The maximum atomic spin moment, degree of spin polarisation near the Fermi level and density of states near the Fermi level shown here for 14 crystals of three elements come from r2SCAN+rVV10 calculations run in the unnamed plane-wave code. These calculations start from structures that were relaxed with r2SCAN beforehand.

| crystal | max. spin moment of an atom (μB) | degree of spin polarisation (%) | DOS within 0.2 eV of the Fermi level (states/eV per atom) |
|---|---|---|---|
| Sr2MnO3 (Immm) | 3.216 | 4.49 | 0.11 |
| Mn4GeTe5 (R-3m) | 4.710 | 87.82 | 0.12 |
| SrRuO3 (cubic perovskite) | 1.165 | 65.87 | 0.23 |
| SrRuO3 (Imma) | 1.126 | 99.06 | 0.24 |
| SrRuO3 (I4/mcm) | 1.123 | 89.84 | 0.24 |
| Sr2VO4 (I4/mmm) | 0.792 | 96.79 | 0.28 |
| TiRuO4 (Cmmm) | 1.140 | 89.58 | 0.39 |
| TiAlAg2 (P4/mmm) | 1.056 | 10.13 | 0.48 |
| In2FeF4 (I4/mmm) | 3.481 | 92.65 | 0.57 |
| Ni4PdPt2 (R3m) | 1.085 | 56.45 | 0.75 |
| Zn2Ni5Cu (I4/mmm) | 0.518 | 57.10 | 0.77 |
| Th2CoAu3 (P-6m2) | 1.826 | 25.90 | 0.84 |
| ZrCoF6 (Fm-3m) | 2.635 | 100.00 | 0.96 |
| FeCo4Ni4 (I4/mmm) | 2.997 | 72.02 | 0.97 |

The maximum atomic spin moment doesn't follow the degree of spin polarisation near the Fermi level in any obvious pattern across this table. Among these, ZrCoF6 has the highest degree of spin polarisation near the Fermi level (100.00 %) and Sr2MnO3 has the lowest degree of spin polarisation near the Fermi level (4.49 %).